Calculated formation energy and volume per atom of crystals that contain tin

The 17 crystals that contain tin in the table below were treated with PET-OMat-S+D3(BJ) in UPET, and their calculated formation energy and volume per atom are listed. It should be borne in mind that the mean atomic mass is determined by the formula and not by the calculations.

```
crystal	structure	formation energy (eV/atom)	mean atomic mass (u)	volume per atom (Å³)
Rb2SnPbI6	P4/mmm	-1.172	125.8	48.3
Cs2SnPbI6	P4/m	-1.265	135.3	47.2
MgSn2Br6	P-31m	-1.231	82.3	31.1
Sn3Se4S2	C2/m	-0.430	81.8	24.8
CsSnI3	cubic perovskite	-1.228	126.5	47.7
Cd4SnS6	Cc	-0.585	69.2	24.4
GeSnS4	P2/m	-0.432	53.3	21.4
GeSn3Se8	P-3m1	-0.314	88.4	24.5
Ag2SnBr6	Fm-3m	-0.482	90.4	29.3
Rb2SnPbCl6	P4/mmm	-1.688	71.0	35.0
Ge5SnN8	Pm	-0.106	42.4	13.1
CdSnSbP	R3m	0.017	96.0	29.8
Sn2TeSe2S	P2/m	-0.324	92.5	26.1
Sn3Se2S4	Cm	-0.482	71.4	23.8
HfSn3S8	C2/m	-0.809	65.9	22.4
HfSnSe3S	P3m1	-0.894	94.4	24.2
Sn2SeS3	P3m1	-0.494	68.8	23.4
```

Crystals with a higher mean atomic mass generally have a larger volume per atom as well. The comparison of HfSnSe3S with Rb2SnPbCl6 runs counter to this trend. Although HfSnSe3S has the higher mean atomic mass of the two (94.4 u against 71.0 u), its volume per atom is smaller (24.2 Å³ against 35.0 Å³). Values of the volume per atom range from 13.1 Å³ for Ge5SnN8 to 48.3 Å³ for Rb2SnPbI6. The mean volume per atom is 47.7 Å³ for the 3 crystals that contain iodine and 25.2 Å³ for those that do not.